**Calculated work function, density of states near the Fermi level and surface energy of films with (010) faces that contain tungsten**

Calculations with PBEsol in VASP give the work function, density of states near the Fermi level and surface energy of the 15 films with (010) faces that contain tungsten listed in the table below.

```json
[
  {"crystal": "WSiGe(010)", "crystal structure": "Pmmn", "film": "8.0 Å", "work function (eV)": 4.53, "DOS within 0.2 eV of the Fermi level (states/eV per atom)": 0.7, "surface energy (J/m²)": 2.171},
  {"crystal": "ZrWSi2(010)", "crystal structure": "Pmc2_1", "film": "10.0 Å", "work function (eV)": 3.54, "DOS within 0.2 eV of the Fermi level (states/eV per atom)": 0.7, "surface energy (J/m²)": 2.183},
  {"crystal": "NbWSi2Ge2(010)", "crystal structure": "Cm", "film": "6.6 Å", "work function (eV)": 4.57, "DOS within 0.2 eV of the Fermi level (states/eV per atom)": 0.5, "surface energy (J/m²)": 2.474},
  {"crystal": "VW2Si6(010)", "crystal structure": "Immm", "film": "15.6 Å", "work function (eV)": 4.41, "DOS within 0.2 eV of the Fermi level (states/eV per atom)": 0.5, "surface energy (J/m²)": 2.713},
  {"crystal": "TiW(010)", "crystal structure": "Cmmm", "film": "6.8 Å", "work function (eV)": 4.78, "DOS within 0.2 eV of the Fermi level (states/eV per atom)": 1.5, "surface energy (J/m²)": 2.714},
  {"crystal": "Nb2WMo(010)", "crystal structure": "Cmmm", "film": "9.1 Å", "work function (eV)": 4.64, "DOS within 0.2 eV of the Fermi level (states/eV per atom)": 0.9, "surface energy (J/m²)": 2.818},
  {"crystal": "TaWC2(010)", "crystal structure": "C2/m", "film": "7.8 Å", "work function (eV)": 4.53, "DOS within 0.2 eV of the Fermi level (states/eV per atom)": 0.4, "surface energy (J/m²)": 3.123},
  {"crystal": "Ta2W3(010)", "crystal structure": "Fmmm", "film": "4.6 Å", "work function (eV)": 4.75, "DOS within 0.2 eV of the Fermi level (states/eV per atom)": 1.3, "surface energy (J/m²)": 3.164},
  {"crystal": "WMo(010)", "crystal structure": "Cmme", "film": "4.4 Å", "work function (eV)": 4.57, "DOS within 0.2 eV of the Fermi level (states/eV per atom)": 1.0, "surface energy (J/m²)": 3.182},
  {"crystal": "WMo4(010)", "crystal structure": "Fmmm", "film": "8.9 Å", "work function (eV)": 4.75, "DOS within 0.2 eV of the Fermi level (states/eV per atom)": 0.9, "surface energy (J/m²)": 3.182},
  {"crystal": "TaWMo(010)", "crystal structure": "Fmm2", "film": "6.8 Å", "work function (eV)": 4.83, "DOS within 0.2 eV of the Fermi level (states/eV per atom)": 0.9, "surface energy (J/m²)": 3.204},
  {"crystal": "TiW4(010)", "crystal structure": "Fmmm", "film": "4.5 Å", "work function (eV)": 4.72, "DOS within 0.2 eV of the Fermi level (states/eV per atom)": 1.5, "surface energy (J/m²)": 3.253},
  {"crystal": "W3Mo(010)", "crystal structure": "Cmmm", "film": "4.5 Å", "work function (eV)": 4.62, "DOS within 0.2 eV of the Fermi level (states/eV per atom)": 1.0, "surface energy (J/m²)": 3.316},
  {"crystal": "NbW4(010)", "crystal structure": "Fmmm", "film": "9.0 Å", "work function (eV)": 4.80, "DOS within 0.2 eV of the Fermi level (states/eV per atom)": 0.7, "surface energy (J/m²)": 3.359},
  {"crystal": "WMo2(010)", "crystal structure": "Cmmm", "film": "6.7 Å", "work function (eV)": 4.90, "DOS within 0.2 eV of the Fermi level (states/eV per atom)": 0.9, "surface energy (J/m²)": 3.403}
]
```

Of all the crystals in the table, WMo2(010) has the largest work function, 4.90 eV, and ZrWSi2(010) the smallest, 3.54 eV. Crystals with a higher surface energy tend to have a larger work function as well, though the rule is not without exceptions. W3Mo(010) is an exception: its surface energy is higher than that of TiW(010) (3.316 J/m² against 2.714 J/m²), yet its work function is smaller, 4.62 eV against 4.78 eV. A similar surface energy does not mean a similar work function, as WSiGe(010) and ZrWSi2(010) show. Their surface energy is 2.171 J/m² and 2.183 J/m², their work function 4.53 eV and 3.54 eV. The 4 crystals that contain silicon have a mean work function of 4.26 eV, the others one of 4.72 eV.